The shear modulus, density and transverse speed of sound shown below were computed for 11 crystals that contain indium using PET-MAD-S 1.6 in UPET.

| crystal | shear modulus (GPa) | density (g/cm³) | transverse speed of sound (km/s) |
|---|---|---|---|
| ScInAg2S4 (P222_1) | 9 | 4.29 | 1.453 |
| In2Ag9Au (Cmmm) | 25 | 10.70 | 1.524 |
| In3SbAs2 (I-4m2) | 23 | 5.59 | 2.042 |
| GaIn5SbAs5 (P3m1) | 26 | 5.53 | 2.170 |
| GaInAs2 (P3m1) | 32 | 5.41 | 2.419 |
| Al2In2SbAs3 (Pm) | 29 | 4.85 | 2.449 |
| Al2GaIn4As7 (C2) | 31 | 5.08 | 2.486 |
| GaIn4BAs3P3 (Cm) | 37 | 5.12 | 2.683 |
| Al2InAs3 (P3m1) | 34 | 4.41 | 2.766 |
| InBSbP (R3m) | 48 | 5.31 | 3.005 |
| Ba2TaInO6 (P4/mmm) | 87 | 7.68 | 3.365 |

At one end of the range stands In2Ag9Au, with a density of 10.70 g/cm³, and at the other ScInAg2S4, with 4.29 g/cm³. Knowing the shear modulus of a crystal in this set says little about its density. If we separate the 7 crystals that contain arsenic from the rest, their mean density is 5.14 g/cm³, against 6.99 g/cm³ for the others.